For 6 crystals of space group I4/m, the maximum zone-centre phonon frequency without LO shift, birefringence, electronic permittivity and volume per atom were calculated with PBE, using Quantum ESPRESSO 7.5, and are collected in the table below.

```
crystal    max. phonon at Γ, no LO shift (cm⁻¹)  birefringence, extraordinary less ordinary index  electronic relative permittivity  volume per atom (Å³)
Sr2TiSnO6                                 757.2                                             0.018                             5.000                  12.9
Sr2TaGaO6                                 810.3                                             0.014                             4.504                  12.6
Ba2CaWO6                                  790.1                                             0.014                             4.442                  15.1
Sr2MgWO6                                  815.1                                             0.015                             4.347                  12.7
Ba2CaTeO6                                 691.7                                             0.007                             3.978                  15.4
K4NaCl5                                   160.4                                             0.000                             2.328                  30.4
```

With 30.4 Å³, the volume per atom of K4NaCl5 is the largest in the table. The volume per atom of Sr2TaGaO6, 12.6 Å³, is the smallest. Crystals with a higher maximum zone-centre phonon frequency without LO shift tend to have a smaller volume per atom, though not without exception.

Compare Ba2CaWO6 with Sr2TiSnO6: the maximum zone-centre phonon frequency without LO shift is higher for Ba2CaWO6 (790.1 cm⁻¹) than for Sr2TiSnO6 (757.2 cm⁻¹), while the volume per atom of Ba2CaWO6 (15.1 Å³) is larger than that of Sr2TiSnO6 (12.9 Å³). This is an exception to the tendency. If we take only the 3 crystals that contain strontium, the mean volume per atom is 12.7 Å³. The crystals outside this group give a mean of 20.3 Å³. These results do not tell us whether each crystal can actually be made. Some of them are known only from calculations.